# Calculated electron affinity and effective hole mass of sheets that contain selenium

The following table gives electron affinity and effective hole mass for 12 sheets that contain selenium. Each value is a calculated one. The method is r2SCAN, and the program is VASP 6.6.1. A separate relaxation with r2SCAN+D3(BJ) gave the crystal structures used here.

| crystal | form | electron affinity (eV) | hole mass (mₑ) |
|---|---|---|---|
| WMoTeSe3 | 2 layers | 3.66 | 1.110 |
| W2Se3S | single layer | 3.70 | 0.425 |
| MoSe2 | 3 layers | 4.06 | 1.010 |
| BiSbTe2Se | 2 layers | 4.44 | 0.566 |
| Bi2Te2Se | 2 layers | 4.55 | 0.576 |
| InSe | 4 layers | 3.99 | 0.942 |
| Sn3Se4S2 | single layer | 5.18 | 0.405 |
| ZrHf2Se2S4 | 2 layers | 5.12 | 0.243 |
| GaSe | 2 layers | 3.62 | 2.225 |
| Hf3SeS5 | 3 layers | 5.11 | 0.273 |
| Ga2SeS | 2 layers | 3.67 | 3.497 |
| Sn2SeS3 | 2 layers | 5.12 | 0.470 |

There is an inverse trend between the electron affinity and the effective hole mass. Crystals with a larger electron affinity mostly show a smaller effective hole mass. Bi2Te2Se and W2Se3S break the pattern. The electron affinity is 4.55 eV for Bi2Te2Se and 3.70 eV for W2Se3S. The effective hole mass is 0.576 mₑ for Bi2Te2Se and 0.425 mₑ for W2Se3S, so that of Bi2Te2Se is larger.